The table lists the ionisation energy, electron affinity and minimum direct gap of 10 films with (110) faces, calculated with HSE06@PBE in GPAW 26.7.0. Structural relaxation was carried out beforehand with PBEsol.

| crystal | crystal structure | film | ionisation energy (eV) | electron affinity (eV) | minimum direct gap (eV) |
|---|---|---|---|---|---|
| HfSiO4(110) | I4_1/amd | 7.0 Å | 9.1 | 3.1 | 6.1 |
| LiInSe2(110) | I-42d | 8.4 Å | 6.6 | 3.9 | 2.8 |
| PbTe(110) | rock salt | 9.1 Å | 4.9 | 3.7 | 1.4 |
| CsCl(110) | CsCl type | 8.6 Å | 6.4 | 0.8 | 5.6 |
| GeSnO4(110) | I4_1md | 4.6 Å | 9.5 | 5.9 | 3.7 |
| LiI(110) | rock salt | 8.4 Å | 6.5 | 1.8 | 4.6 |
| GeSe2(110) | I-42d | 10.2 Å | 6.7 | 4.4 | 2.3 |
| Sn2SeS3(110) | Imm2 | 15.7 Å | 6.4 | 5.1 | 1.3 |
| Cs2SiF6(110) | Fm-3m | 12.5 Å | 9.7 | 1.1 | 8.6 |
| AlSb(110) | zinc blende | 19.6 Å | 5.1 | 4.0 | 1.8 |

Among the listed crystals, the minimum direct gap is largest for Cs2SiF6(110) (8.6 eV) and smallest for Sn2SeS3(110) (1.3 eV). A larger minimum direct gap is mostly accompanied by a higher ionisation energy in this table. CsCl(110) and GeSe2(110) do not follow this trend. CsCl(110) has the larger minimum direct gap (5.6 eV against 2.3 eV), but its ionisation energy is lower (6.4 eV against 6.7 eV). The 3 crystals that contain selenium have a mean minimum direct gap of 2.1 eV, compared with 4.5 eV for the others.